Calculations with PET-MAD-S 1.6 in UPET gave the maximum zone-centre phonon frequency without LO shift and volume per atom of 11 crystals that contain aluminium, which are listed in the table.

<table>
<tr><th>crystal</th><th>max. phonon at Γ, no LO shift (cm⁻¹)</th><th>volume per atom (Å³)</th></tr>
<tr><td>AlGa4InSb6 (P3m1)</td><td>319.8</td><td>30.002</td></tr>
<tr><td>AlInHgTe2S2 (C2)</td><td>435.6</td><td>29.706</td></tr>
<tr><td>Al3Ga4P7 (R3m)</td><td>473.0</td><td>20.352</td></tr>
<tr><td>AlAg (Pmmn)</td><td>275.0</td><td>16.404</td></tr>
<tr><td>HfNbAl6 (C2/m)</td><td>339.9</td><td>16.376</td></tr>
<tr><td>LiAl3 (Cu3Au type)</td><td>395.4</td><td>16.001</td></tr>
<tr><td>Al2PN (P3m1)</td><td>667.2</td><td>14.898</td></tr>
<tr><td>Al5InP2N4 (P3m1)</td><td>811.0</td><td>13.885</td></tr>
<tr><td>Li2AlAuN2 (Pmn2_1)</td><td>782.4</td><td>11.773</td></tr>
<tr><td>Al2In2BN5 (R3m)</td><td>1184.9</td><td>11.519</td></tr>
<tr><td>LiZnAlF6 (P312)</td><td>571.7</td><td>9.920</td></tr>
</table>

Where the volume per atom was larger, the maximum zone-centre phonon frequency without LO shift was mostly lower. Al5InP2N4 and LiZnAlF6 did not fit this. The volume per atom of Al5InP2N4 was larger (13.885 Å³ against 9.920 Å³), but its maximum zone-centre phonon frequency without LO shift, 811.0 cm⁻¹, was higher than the 571.7 cm⁻¹ of LiZnAlF6. Another exception was found for AlInHgTe2S2, which had a larger volume per atom than AlAg (29.706 Å³ and 16.404 Å³) but a maximum zone-centre phonon frequency without LO shift that was higher (435.6 cm⁻¹ and 275.0 cm⁻¹). Of the crystals in the table, 4 contain nitrogen. Their mean maximum zone-centre phonon frequency without LO shift was 861.4 cm⁻¹, against 401.5 cm⁻¹ for the others. Al2In2BN5 came out with the highest maximum zone-centre phonon frequency without LO shift (1184.9 cm⁻¹), while AlAg had the lowest (275.0 cm⁻¹).